### Crystals of space group Pmm2: minimum direct gaps

The values below are calculated, not measured. They give the minimum direct gaps of 20 crystals of space group Pmm2, from PBE+D3(BJ) runs in GPAW 26.7.0. Note one point about the mean atomic mass. It is taken from the formula, not calculated.

```
crystal,mean atomic mass (u),minimum direct gap (eV)
SiC3,16.03,1.1
GaB3P2N2,24.01,0.6
GeC3,27.17,0.8
CaTiCl2O2,31.81,1.5
Zr2SiGeO8,34.26,1.7
TiZnCl2O2,36.02,2.2
ZrHfSi2O8,37.82,3.1
ZrHfGe2O8,45.25,1.1
ScBiO3,60.39,1.2
Mo2SeS3,61.18,1.2
AlInAsP,61.92,0.8
YBiO3,69.18,1.8
AlGaSbAs,73.35,0.4
W3MoS8,75.33,1.4
W2SeS3,90.47,1.2
MgCdI2Br2,91.72,2.4
La2HSe2I,93.94,0.6
SrPbAsBr,112.41,1.1
Cd2Hg2I5Cl3,113.90,1.3
W2TeSe3,122.03,0.9
```

ZrHfSi2O8 has the largest minimum direct gap in the table, 3.1 eV. AlGaSbAs has the smallest, 0.4 eV. We see no clear link between the mean atomic mass and the minimum direct gap in these data. Group the crystals that contain zirconium. There are 3 of them, with a mean minimum direct gap of 2.0 eV. The others average 1.2 eV. W2SeS3 and MgCdI2Br2 are close in mean atomic mass, with 90.47 u and 91.72 u. In minimum direct gap they are far apart, at 1.2 eV and 2.4 eV.